## Calculated mean nearest-neighbour distance and surface energy, films that contain yttrium

The mean nearest-neighbour distance and surface energy given here for 7 films that contain yttrium came from PET-OMAD-S calculations run in UPET 0.3.1.

```
crystal	crystal structure	film	mean nearest-neighbour distance (Å)	surface energy (J/m²)
YSc(11-20)	WC type	3.4 Å	3.262	1.2
Y2Pd2Pb(100)	P4/mbm	7.7 Å	2.840	1.2
YMgGa(10-10)	P-62m	12.3 Å	2.834	1.3
LiYSi(10-10)	P-62m	12.0 Å	2.728	1.4
YGa2(11-20)	P6/mmm	4.2 Å	2.700	1.2
YAuGe(11-20)	P6_3mc	9.0 Å	2.666	1.4
YF3(10-10)	P-3m1	6.8 Å	2.197	0.4
```

The table showed no evident trend linking the surface energy to the mean nearest-neighbour distance. At the two ends of the range of mean nearest-neighbour distance stood YSc(11-20) with 3.262 Å and YF3(10-10) with 2.197 Å.